Table of surface energy and band gap for films that contain antimony

For each of 8 films that contain antimony, the surface energy and band gap were calculated with PBEsol using VASP 6.6.1 and are given in the table below.

| crystal | crystal structure | film | surface energy (J/m²) | band gap (eV) |
|---|---|---|---|---|
| TaNbSb2(010) | Imm2 | 7.4 Å | 1.90 | 0.000 |
| Y2AlRe2Sb(010) | Amm2 | 4.2 Å | 1.66 | 0.000 |
| OsSbSe(001) | P2_1/c | 8.8 Å | 1.32 | 0.000 |
| TiGaSb(100) | Fdd2 | 3.9 Å | 1.24 | 0.000 |
| Li6SbAs(10-10) | R-3m | 6.5 Å | 0.72 | 0.476 |
| Sr3Zn4Sb4(110) | Immm | 19.7 Å | 0.38 | 0.000 |
| TlSbPBr(11-20) | R3m | 4.0 Å | 0.29 | 1.092 |
| BiSbTe2Se(010) | Cm | 4.3 Å | 0.29 | 1.180 |

As a rule, the band gap is smaller for the crystals whose surface energy is higher. Li6SbAs(10-10) departs from the tendency relative to Sr3Zn4Sb4(110): a higher surface energy (0.72 J/m² against 0.38 J/m²) with a larger band gap (0.476 eV against 0.000 eV).